### Crystals of space group Pm that contain oxygen: bulk modulus, mean nearest-neighbour distance and Poisson's ratio

Listed below are 13 crystals of space group Pm that contain oxygen together with their bulk modulus, mean nearest-neighbour distance and Poisson's ratio. All values were obtained from SevenNet-0 calculations performed in SevenNet 0.13.0.

| crystal | bulk modulus (GPa) | mean nearest-neighbour distance (Å) | Poisson's ratio |
|---|---|---|---|
| La3Y3Nb2O14 | 104.78 | 2.132 | 0.244 |
| Li8H6BrClO6 | 18.10 | 1.473 | 0.253 |
| CaMg7O2F12 | 79.62 | 2.031 | 0.275 |
| ZrSiGeSnO8 | 212.00 | 1.919 | 0.298 |
| ZrHfTa2O8 | 117.46 | 2.054 | 0.302 |
| GdY3Ga4O12 | 170.33 | 2.059 | 0.317 |
| Cd2SeSO8 | 52.77 | 1.700 | 0.331 |
| Mg2AlGaIn2O8 | 146.99 | 1.977 | 0.333 |
| Hf2TiSnC2O2 | 104.85 | 2.122 | 0.352 |
| Al2GaInO6 | 145.39 | 1.879 | 0.371 |
| Zn2CdCuO4 | 117.43 | 2.013 | 0.399 |
| MgCuO2 | 98.59 | 1.958 | 0.425 |
| Mg3Cu5O8 | 112.89 | 1.967 | 0.425 |

These data do not suggest a clear dependence of the mean nearest-neighbour distance on the bulk modulus. Values of the bulk modulus lie between 18.10 GPa, for Li8H6BrClO6, and 212.00 GPa, for ZrSiGeSnO8. Of the crystals listed, 3 contain gallium. Their mean bulk modulus is 154.24 GPa, against 101.85 GPa for the remainder.